Calculated mean nearest-neighbour distance and surface energy for films with (001) faces that contain tungsten

For 18 films with (001) faces that contain tungsten I give here the mean nearest-neighbour distance and surface energy. The values come from my own calculations with PET-OMat-S, run in UPET.

```
crystal        crystal structure    film  mean nearest-neighbour distance (Å)  surface energy (J/m²)
GaW4S8(001)                F-43m  14.7 Å                               2.3399                    0.4
TiIr2WO8(001)               Immm   9.8 Å                               1.9782                    1.1
Al12W(001)                  Im-3   7.6 Å                               2.6989                    1.2
WGe(001)                   P2_13   5.0 Å                               2.5637                    1.4
Cr2WSi6(001)                C222  19.2 Å                               2.4585                    1.6
Rh2WO6(001)             P4_2/mnm   4.5 Å                               1.9428                    1.8
RuWO4(001)               P-42_1m  17.0 Å                               1.9490                    1.9
Ta2WSi6(001)                C222   6.5 Å                               2.5726                    2.0
TaW2Si6(001)                Fmmm   6.9 Å                               2.5940                    2.0
WP(001)                     Pnma   6.2 Å                               2.4609                    2.0
TiAlW(001)                  Fmm2  20.9 Å                               2.6795                    2.1
WSi2(001)                 I4/mmm  15.6 Å                               2.5794                    2.3
NbWMo(001)                  Cmcm   9.1 Å                               2.7064                    2.8
WMo2(001)                   Fmmm  13.3 Å                               2.6917                    2.8
TaW2Mo(001)                 C2/c   6.8 Å                               2.7002                    3.0
WMo(001)                    Imma  17.8 Å                               2.7054                    3.0
ReW2(001)                   Fmmm  19.8 Å                               2.6939                    3.1
TaW2(001)                   Fmmm  20.3 Å                               2.7382                    3.2
```

On the whole, the mean nearest-neighbour distance is larger where the surface energy is higher. The tendency does not hold for Ta2WSi6(001) and Al12W(001): with 2.0 J/m² the surface energy of Ta2WSi6(001) is higher than the 1.2 J/m² of Al12W(001), while the mean nearest-neighbour distance of Ta2WSi6(001), 2.5726 Å, is smaller than that of Al12W(001), 2.6989 Å. Averaged over the 4 crystals that contain molybdenum, the surface energy comes to 2.9 J/m², against 1.9 J/m² for the rest.